Here we compare volume per atom, band gap and density for 9 crystals of space group P3m1 that contain oxygen. The values come from calculations with LDA, run in CP2K 2026.2. The mean atomic mass is not a calculated result. It follows from the formula.

```
crystal    mean atomic mass (u)  volume per atom (Å³)  band gap (eV)  density (g/cm³)
TiSi3O8                    21.7                 18.31          4.258             1.97
Si3SnO8                    27.6                 18.96          3.585             2.42
Ti3GeO8                    28.7                 22.70          3.505             2.10
ScInO3                     41.6                 11.38          2.230             6.06
CaZn2O3                    36.5                 13.11          1.179             4.62
Mg2ZnCdO4                  36.3                 12.65          0.842             4.76
Zn2HgO3                    63.2                 12.96          0.000             8.10
MgHg3S2O2                  90.3                 19.40          0.000             7.73
Zn5CdS3O3                  48.6                 15.72          0.000             5.14
```

Crystals with a larger band gap mostly have a lower mean atomic mass. The trend is not strict. ScInO3 goes against this. Its band gap is larger than that of Mg2ZnCdO4, 2.230 eV against 0.842 eV. Yet its mean atomic mass is higher: 41.6 u against 36.3 u. Split the table in two. The 4 crystals that contain zinc average 0.505 eV in band gap, the others 2.716 eV.